# Point defects in crystals that contain indium: change in volume per atom and distance to the site's neighbours

For 14 point defects in crystals that contain indium, the change in volume per atom and distance to the site's neighbours were computed at the r2SCAN level with VASP. The results are collected in the table.

| crystal | crystal structure | defect | change in volume (%) | mean distance to neighbours (Å) |
|---|---|---|---|---|
| TaInO4 | P2/c | Re-doped, cell of 24 atoms | −0.125 | 1.9840 |
| In2SbAs | P-4m2 | 12.5% Zn | −3.300 | 2.5803 |
| GaInTe2 | I4/mcm | Si-doped, cell of 32 atoms | 0.501 | 2.5581 |
| In2CdSnAs4 | I-42m | Pb-doped, cell of 32 atoms | 0.711 | 2.7071 |
| Sc4InN5 | R-3m | S-doped, cell of 30 atoms | 3.503 | 2.5044 |
| In3SbP2 | C222 | 12.5% Si | 0.498 | 2.5740 |
| AlIn3As2P2 | Cmm2 | Sn-doped, cell of 32 atoms | 1.586 | 2.7038 |
| Ga3In2Sb5 | Imm2 | 20% Ge | −4.609 | 2.4956 |
| InNi | CsCl type | Pb-doped, cell of 32 atoms | 0.853 | 2.7248 |
| GaInO3 | R32 | Mg-doped, cell of 40 atoms | −1.160 | 2.1248 |
| ScInN2 | P2/m | 8.33% Se | 6.308 | 2.5457 |
| AlIn5As4P2 | Pm | Te-doped, cell of 24 atoms | 3.248 | 2.8611 |
| AlInSbAs | P3m1 | Ga-doped, cell of 36 atoms | −0.087 | 2.6055 |
| CuInS2 | I-42d | 25% Ti | 5.440 | 2.4300 |

The largest change in volume per atom in the table is found for ScInN2 with 8.33% Se (6.308 %), the smallest for Ga3In2Sb5 with 20% Ge (−4.609 %). For these crystals, the distance to the site's neighbours cannot be judged from the change in volume per atom, as no clear trend is seen. The 4 crystals that contain antimony have a mean change in volume per atom of −1.875 %, the others one of 2.087 %.